**Crystals with the Heusler structure that contain iridium: calculated maximum zone-centre phonon frequency without LO shift, density of states near the Fermi level, Fermi velocity and lattice parameter a**

This table lists 6 crystals with the Heusler structure that contain iridium together with their maximum zone-centre phonon frequency without LO shift, density of states near the Fermi level, Fermi velocity and lattice parameter a, each computed with r2SCAN as implemented in GPAW.

| crystal | max. phonon at Γ, no LO shift (cm⁻¹) | DOS within 0.2 eV of the Fermi level (states/eV per atom) | mean Fermi velocity (×10⁵ m/s) | a (Å) |
|---|---|---|---|---|
| LiAl2Ir | 455 | 0.37 | 8.158 | 6.0115 |
| MgAlIr2 | 366 | 0.25 | 10.305 | 6.0675 |
| Sc2ZnIr | 260 | 0.51 | 5.518 | 6.5259 |
| LiGa2Ir | 382 | 0.36 | 8.764 | 6.0326 |
| MgIr2Si | 378 | 0.32 | 3.634 | 5.9884 |
| LiZn2Ir | 384 | 0.26 | 9.485 | 5.9796 |

In broad terms, the maximum zone-centre phonon frequency without LO shift tends to be lower where the lattice parameter a is larger. One exception is LiAl2Ir relative to MgIr2Si. The lattice parameter a is 6.0115 Å for LiAl2Ir and 5.9884 Å for MgIr2Si, but the maximum zone-centre phonon frequency without LO shift of LiAl2Ir, 455 cm⁻¹, is higher than the 378 cm⁻¹ of MgIr2Si. Across the table, the lattice parameter a spans from 5.9796 Å in LiZn2Ir up to 6.5259 Å in Sc2ZnIr. Averaged over the 3 crystals that contain lithium, the lattice parameter a is 6.0079 Å. For the other crystals the mean is 6.1939 Å.